PBEsol+D3 calculations in GPAW gave the ionisation energy, band gap and electron affinity listed here for 10 films with (11-20) faces. The geometries used here were relaxed with r2SCAN beforehand.

\begin{tabular}{lrrrrr}
\hline
crystal & crystal structure & film & ionisation energy (eV) & band gap (eV) & electron affinity (eV) \\
\hline
Al2GaN3(11-20) & P-3m1 & 5.8 Å & 4.69 & 0.3 & 4.4 \\
InAlSb2(11-20) & R3m & 9.0 Å & 4.67 & 0.9 & 3.8 \\
HgZnTe2(11-20) & R3m & 11.1 Å & 5.07 & 0.9 & 4.2 \\
GaInP2(11-20) & P3m1 & 6.0 Å & 5.57 & 1.1 & 4.5 \\
Al2InBP4(11-20) & P3m1 & 3.8 Å & 5.16 & 1.3 & 3.9 \\
AlP(11-20) & wurtzite & 9.7 Å & 5.78 & 1.9 & 3.9 \\
Al2GaAs3(11-20) & P3m1 & 4.0 Å & 5.45 & 1.9 & 3.6 \\
ZnHgTeSe(11-20) & R3m & 4.3 Å & 5.42 & 1.9 & 3.5 \\
MgCd2Te2Se(11-20) & P3m1 & 4.5 Å & 5.70 & 2.5 & 3.2 \\
MgSe(11-20) & wurtzite & 8.4 Å & 6.29 & 2.9 & 3.4 \\
\hline
\end{tabular}

In most cases, a crystal with a larger band gap has a smaller electron affinity. One exception is GaInP2(11-20) compared with InAlSb2(11-20): a larger band gap (1.1 eV against 0.9 eV), but a larger electron affinity (4.5 eV against 3.8 eV).